# Longitudinal speed of sound, elastic constant C44, shear modulus and lattice parameter a of crystals with the cubic perovskite structure

This table gathers calculated longitudinal speed of sound, elastic constant C44, shear modulus and lattice parameter a for 8 crystals with the cubic perovskite structure. The calculations were done in SevenNet with SevenNet-0.

| crystal | longitudinal speed of sound (km/s) | C44 (GPa) | shear modulus (GPa) | a (Å) |
|---|---|---|---|---|
| NdCuO3 | 6.3 | 75.83 | 82.3 | 3.8340 |
| SrZrO3 | 7.3 | 70.16 | 86.1 | 4.1976 |
| SrPbO3 | 5.0 | 45.31 | 59.2 | 4.2896 |
| KCdF3 | 4.5 | 12.87 | 19.9 | 4.4748 |
| RbCdF3 | 4.3 | 16.64 | 22.1 | 4.5077 |
| CsCdF3 | 4.0 | 20.08 | 23.3 | 4.5680 |
| RbHgF3 | 3.3 | 10.31 | 14.5 | 4.6324 |
| CsGaCl3 | 3.5 | 14.30 | 13.7 | 5.2198 |

On the whole, the shear modulus goes up with the elastic constant C44: where the elastic constant C44 is higher, the shear modulus tends to be higher too. Not every pair fits. NdCuO3 has an elastic constant C44 of 75.83 GPa and SrZrO3 one of 70.16 GPa, so the elastic constant C44 of NdCuO3 is higher, but the shear modulus of NdCuO3 is lower: 82.3 GPa, compared with 86.1 GPa for SrZrO3. The series KCdF3 19.9 GPa, RbCdF3 22.1 GPa, CsCdF3 23.3 GPa swaps one element for the next one down its group, and each step raises the shear modulus.